Progress table: transverse speed of sound and product of resistivity and mean free path of crystals that contain tantalum

I have now computed transverse speed of sound and product of resistivity and mean free path for 9 crystals that contain tantalum with PBEsol, running VASP, and the results are collected in the following table.

```
crystal           transverse speed of sound (km/s)  resistivity × mean free path (×10⁻¹⁶ Ω m²)
Ta2Nb3 (R-3m)                                  2.1                                        5.36
TiTaW2 (Pmmm)                                  2.1                                        5.05
Ta3Mo (Fm-3m)                                  2.1                                        4.91
TiTaCu (P4/nmm)                                2.5                                        7.73
TiTaSi2 (P4/mmm)                               2.6                                       11.52
TaW3 (Cmmm)                                    2.7                                       10.08
HfTaSi (Ima2)                                  3.1                                       13.75
TaRhRu2 (P4/mmm)                               3.3                                        5.80
TaV2CN2 (P3m1)                                 4.8                                       13.23
```

I see a general tendency for a higher transverse speed of sound to go with a larger product of resistivity and mean free path. I note an exception in TaRhRu2 compared with TiTaSi2: its transverse speed of sound is higher (3.3 km/s versus 2.6 km/s), while its product of resistivity and mean free path is smaller (5.80 ×10⁻¹⁶ Ω m² versus 11.52 ×10⁻¹⁶ Ω m²).